Calculated minimum optical phonon frequency, density, volume per atom and maximum zone-centre phonon frequency without LO shift for crystals of space group Cmmm

We calculated the minimum optical phonon frequency, density, volume per atom and maximum zone-centre phonon frequency without LO shift of 10 crystals of space group Cmmm with MACE-MPA-0, using MACE 0.3.16. The results are summarized in the table.

```
crystal,min. optical phonon at Γ (cm⁻¹),density (g/cm³),volume per atom (Å³),"max. phonon at Γ, no LO shift (cm⁻¹)"
W2TeO9,-28.98,5.740,15.41,912.81
Ca4TiRuO8,-146.38,4.045,12.82,832.36
BaSr2Ti3O9,-163.49,5.297,12.54,763.00
HfNb3O8,75.44,6.524,12.41,572.58
NbW3Si8,113.08,8.789,13.68,409.90
Al8CoCuRh2,-59.65,4.638,16.23,376.04
Ta2S5,-116.84,4.986,24.85,362.18
TaBiSe4,-59.86,6.871,28.43,215.76
NbCrSe4,24.75,5.680,22.45,215.24
BiSbSe4,-48.48,5.798,30.87,165.37
```

Crystals with a higher density tend to have a higher minimum optical phonon frequency as well. For TaBiSe4 and NbCrSe4, the relation is reversed. The density of TaBiSe4 is higher (6.871 g/cm³ against 5.680 g/cm³), but its minimum optical phonon frequency is lower (-59.86 cm⁻¹ against 24.75 cm⁻¹). A further case is BaSr2Ti3O9 compared with Al8CoCuRh2. Although BaSr2Ti3O9 has the higher density (5.297 g/cm³ versus 4.638 g/cm³), its minimum optical phonon frequency is lower, at -163.49 cm⁻¹ versus -59.65 cm⁻¹. Of all entries, BaSr2Ti3O9 shows the lowest minimum optical phonon frequency, -163.49 cm⁻¹, while NbW3Si8 shows the highest, 113.08 cm⁻¹. The phonon frequencies below follow the usual convention, in which an imaginary frequency is written as a negative number. Any such value means the structure is not stable in this form.